The minimum direct gaps of crystals that contain bismuth

Below are calculated values of the minimum direct gaps for 8 crystals that contain bismuth. The method is LDA, and the program is GPAW 26.7.0. The crystal structures had been relaxed with rev-vdW-DF2 before these calculations. The mean atomic mass in the table was not calculated. It is taken from the formula.

| crystal | mean atomic mass (u) | minimum direct gap (eV) |
|---|---|---|
| InBiS2 (P3m1) | 97 | 1.5 |
| AgBiS2 (P3m1) | 95 | 1.4 |
| AgBiNCl (R3m) | 92 | 1.3 |
| AgBiNF (P3m1) | 87 | 1.2 |
| GeBi2Sb2S7 (P-3m1) | 80 | 0.3 |
| CuBiNF (P3m1) | 76 | 0.8 |
| MnBiS3 (C2/m) | 72 | 0.5 |
| Ge2BiSbS5 (P3m1) | 71 | 0.5 |

Of all crystals in the table, InBiS2 has the largest minimum direct gap, at 1.5 eV. The smallest minimum direct gap belongs to GeBi2Sb2S7, at 0.3 eV. The table shows a link between the two properties. A larger minimum direct gap mostly comes with a higher mean atomic mass. MnBiS3 and GeBi2Sb2S7 go against this tendency. The minimum direct gap of MnBiS3 is larger, 0.5 eV against 0.3 eV. Yet its mean atomic mass is lower, 72 u against 80 u. Among the crystals, 3 contain silver. Their mean minimum direct gap is 1.3 eV, against 0.7 eV for the rest.